### Point defects in crystals that contain ruthenium: calculated density of states near the Fermi level and defect formation energy

For this numerical experiment the density of states near the Fermi level and defect formation energy of 9 point defects in crystals that contain ruthenium were calculated with PBEsol, using VASP, and the results are collected in the following table.

| crystal | crystal structure | defect | DOS within 0.4 eV of the Fermi level (states/eV per atom) | defect formation energy (eV) |
|---|---|---|---|---|
| IrRu3O8 | C2/m | O vacancy (site 3 of 3), cell of 23 atoms | 0.60 | 3.88 |
| Ba2TiRuO6 | P4/mmm | O vacancy (next to 2 Ru), cell of 29 atoms | 0.37 | 3.87 |
| Ir3RuO8 | Immm | O vacancy (site 1 of 3), cell of 23 atoms | 0.49 | 3.69 |
| ZrRu2 | P6_3/mmc | Ru vacancy (site 2 of 2), cell of 35 atoms | 1.01 | 2.77 |
| NiRuGe4 | R-3m | Ni vacancy, cell of 23 atoms | 0.44 | 1.24 |
| HgRu2Si | P4/mmm | Ru vacancy, cell of 31 atoms | 0.84 | 0.68 |
| IrRu | WC type | Ru-on-Ir antisite, cell of 36 atoms | 0.93 | −0.09 |
| Fe7Ru | Im-3m | Fe-on-Ru antisite, cell of 32 atoms | 0.95 | −0.61 |
| CoRu2Sn | Heusler | Sn-on-Co antisite, cell of 32 atoms | 1.21 | −0.83 |

At the upper end of the density of states near the Fermi level values stands the Sn-on-Co antisite in CoRu2Sn with 1.21 states/eV per atom, and at the lower end stands the O vacancy in Ba2TiRuO6 with 0.37 states/eV per atom. The density of states near the Fermi level and the defect formation energy broadly move in opposite directions, so that crystals whose density of states near the Fermi level is higher usually have a lower defect formation energy. Not all crystals follow the trend, as the O vacancy in IrRu3O8 and the Ni vacancy in NiRuGe4 show. The density of states near the Fermi level is higher for the O vacancy in IrRu3O8 (0.60 states/eV per atom versus 0.44 states/eV per atom), but the defect formation energy of the O vacancy in IrRu3O8, 3.88 eV, is higher than that of the Ni vacancy in NiRuGe4, 1.24 eV. For the 3 crystals that contain oxygen, the mean density of states near the Fermi level is 0.49 states/eV per atom, and for all other crystals in the table it is 0.90 states/eV per atom. The defect energies are for neutral defects, with atoms exchanged against the pure elements.